## Calculated mean nearest-neighbour distance and net spin moment per atom of crystals that contain manganese

The following table gives calculated values for the mean nearest-neighbour distance and net spin moment per atom of 11 crystals that contain manganese. All values come from TM calculations performed in VASP.

| crystal | structure | mean nearest-neighbour distance (Å) | net moment per atom (μB) |
|---|---|---|---|
| MnN | I4/mmm | 2.05 | 0.0 |
| SrMnSeO6 | P312 | 1.90 | 0.3 |
| SrMnSO6 | P312 | 1.79 | 0.3 |
| SrMnWO6 | P312 | 1.98 | 0.3 |
| MnAlCu2 | Heusler | 2.53 | 0.9 |
| MnAl | CsCl type | 2.53 | 1.0 |
| MnZn2 | P4/mmm | 2.52 | 1.0 |
| MnSn2 | P4/mmm | 2.76 | 1.0 |
| MnAlNi2 | Heusler | 2.48 | 1.1 |
| MnCd2 | P4/mmm | 2.76 | 1.2 |
| MnTe | zinc blende | 2.72 | 2.5 |

The extremes of the net spin moment per atom in this set are MnTe, at 2.5 μB, and MnN, at 0.0 μB, the former being the largest and the latter the smallest. A larger net spin moment per atom is usually accompanied by a larger mean nearest-neighbour distance in this table. Not every crystal fits. MnAlNi2 has a larger net spin moment per atom than MnAlCu2 (1.1 μB against 0.9 μB), but a smaller mean nearest-neighbour distance (2.48 Å against 2.53 Å).